**Films that contain nickel: mean nearest-neighbour distance, density of states near the Fermi level and work function**

For 9 films that contain nickel we have calculated the mean nearest-neighbour distance, density of states near the Fermi level and work function with r2SCAN, and the runs were done in VASP 6.6.1. The results are tabulated below.

```
crystal        crystal structure    film  mean nearest-neighbour distance (Å)  DOS within 0.2 eV of the Fermi level (states/eV per atom)  work function (eV)
CoNi2Si6(100)             I4/mmm   3.8 Å                               2.2787                                                      0.378                4.70
ZrNiP2(100)               P4/nmm   3.6 Å                               2.2886                                                      0.446                4.49
HfNi2Si2(100)             I4/mmm   3.7 Å                               2.3079                                                      0.507                4.48
Ni3Se4(001)                 C2/m  10.5 Å                               2.3142                                                      0.664                5.40
NiPdSi2(010)              Pmn2_1   5.4 Å                               2.3256                                                      0.644                5.01
NiPtGe2(100)              Pmn2_1   7.2 Å                               2.3827                                                      0.470                4.79
NiSe(10-10)            NiAs type  12.7 Å                               2.4523                                                      0.610                5.21
AlGaNi2(110)             Heusler   4.1 Å                               2.4657                                                      0.709                4.86
NiRu(11-20)                 R-3m   7.8 Å                               2.4710                                                      1.673                4.52
```

For density of states near the Fermi level, the extremes are NiRu(11-20) at 1.673 states/eV per atom and CoNi2Si6(100) at 0.378 states/eV per atom, the former being the highest and the latter the lowest in the set. Mean nearest-neighbour distance and density of states near the Fermi level broadly go together here: a larger mean nearest-neighbour distance usually comes with a higher density of states near the Fermi level. Compare NiPtGe2(100) and Ni3Se4(001). Although NiPtGe2(100) has the larger mean nearest-neighbour distance (2.3827 Å, with 2.3142 Å for Ni3Se4(001)), its density of states near the Fermi level is lower, at 0.470 states/eV per atom against 0.664 states/eV per atom. Although the mean nearest-neighbour distance of AlGaNi2(110) (2.4657 Å) is close to that of NiRu(11-20) (2.4710 Å), the density of states near the Fermi level is quite different, 0.709 states/eV per atom for AlGaNi2(110) and 1.673 states/eV per atom for NiRu(11-20).